Below you'll find mean nearest-neighbour distance, interlayer binding energy and electron affinity for 8 sheets that contain sulfur. These are calculated values (PBE+D3(BJ), run in GPAW).

<table>
<tr><th>crystal</th><th>form</th><th>mean nearest-neighbour distance (Å)</th><th>binding energy of the two layers (J/m²)</th><th>electron affinity (eV)</th></tr>
<tr><td>InS</td><td>parallel, S over S</td><td>2.53</td><td>0.18</td><td>4.627</td></tr>
<tr><td>SnS2</td><td>parallel, S over S</td><td>2.58</td><td>0.19</td><td>5.235</td></tr>
<tr><td>GaS</td><td>turned 180°, S over S</td><td>2.36</td><td>0.19</td><td>3.854</td></tr>
<tr><td>GaInSeS</td><td>parallel, Se over a hollow</td><td>2.51</td><td>0.29</td><td>4.664</td></tr>
<tr><td>HfSeS</td><td>parallel, S over Hf</td><td>2.59</td><td>0.35</td><td>5.148</td></tr>
<tr><td>HfS2</td><td>turned 180°, S over Hf</td><td>2.54</td><td>0.35</td><td>5.213</td></tr>
<tr><td>ZrS2</td><td>turned 180°, S over Zr</td><td>2.56</td><td>0.36</td><td>5.374</td></tr>
<tr><td>PtS2</td><td>parallel, S over a deeper S</td><td>2.39</td><td>0.52</td><td>4.763</td></tr>
</table>

- The electron affinity ranges from 3.854 eV for GaS up to 5.374 eV for ZrS2.
- Going up in electron affinity, the mean nearest-neighbour distance mostly goes up as well: a larger electron affinity tends to come with a larger mean nearest-neighbour distance.
- ZrS2 doesn't fit that tendency. Its electron affinity is larger than that of HfSeS (5.374 eV against 5.148 eV), yet its mean nearest-neighbour distance is smaller (2.56 Å against 2.59 Å).